Calculated bulk modulus, mean nearest-neighbour distance and density of crystals that contain tin

For 11 crystals that contain tin, the bulk modulus, mean nearest-neighbour distance and density were calculated with PET-OMat-S, using UPET. The results are gathered in the table below.

```
crystal     structure  bulk modulus (GPa)  mean nearest-neighbour distance (Å)  density (g/cm³)
SiSn3Pb2           Cm                34.9                               2.7526             6.20
Si5SnC6          P3m1               183.2                               1.9073             4.02
In3Cu3AgSn       Pmm2                63.0                               2.6707             8.19
Si3Ge4SnC8       Fmm2               171.3                               1.9549             5.11
Si7Ge3SnC          Cm                77.6                               2.2601             3.72
Sn6Se5S          C2/m                48.5                               2.9777             5.77
Sn3N4          P6_3/m               109.6                               2.0505             5.71
MgSn2Se2S       P-3m1                55.8                               2.8588             5.05
PtSnPb4C4        P3m1                79.4                               2.3383             9.79
CoNi2Sn2S2       C2/m                79.0                               2.3267             6.94
In3Cu4Sn         Pmm2                67.6                               2.6301             8.16
```

Among the crystals in the table, Si5SnC6 has the highest bulk modulus (183.2 GPa), and SiSn3Pb2 has the lowest bulk modulus (34.9 GPa). Crystals with a larger mean nearest-neighbour distance tend to have a lower bulk modulus.

The tendency is not without exceptions. Compare PtSnPb4C4 with Si7Ge3SnC: the mean nearest-neighbour distance of PtSnPb4C4, 2.3383 Å, is larger than the 2.2601 Å of Si7Ge3SnC, and yet the bulk modulus of PtSnPb4C4, 79.4 GPa, is higher than that of Si7Ge3SnC, 77.6 GPa. Among the crystals, 4 contain carbon. Their mean bulk modulus is 127.9 GPa, against 65.5 GPa for the other crystals.